The table lists the net spin moment per atom and work function of 9 films that contain nickel. All values were calculated with BLYP in SIESTA 5.4.2. PBEsol was used for the preceding structure relaxation.

| crystal | crystal structure | film | net moment per atom (μB) | work function (eV) |
|---|---|---|---|---|
| CoNiPt2(110) | Pmmm | 6.4 Å | 0.86 | 4.74 |
| FeNi2Pt(110) | Imma | 8.5 Å | 1.17 | 4.71 |
| MnCoNiPd(110) | Pmm2 | 4.2 Å | 1.65 | 4.24 |
| Fe2CoNi(110) | P4/mmm | 4.1 Å | 2.02 | 4.22 |
| NiMoSi(110) | half-Heusler | 5.9 Å | 0.19 | 4.10 |
| FeNiPd(010) | Imm2 | 3.5 Å | 1.40 | 4.07 |
| NiCu(11-20) | R-3m | 4.9 Å | 0.19 | 4.00 |
| FeCo2NiB2(110) | Fmm2 | 3.6 Å | 0.83 | 3.99 |
| FeCoNi(100) | I4mm | 6.1 Å | 1.70 | 3.75 |

CoNiPt2(110) has the largest work function in the table, at 4.74 eV. FeCoNi(100) has the smallest, at 3.75 eV. The work function and the net spin moment per atom show no clear relation in this table. NiMoSi(110) and FeNiPd(010) are close in work function: 4.10 eV and 4.07 eV. In net spin moment per atom they are far apart: 0.19 μB and 1.40 μB.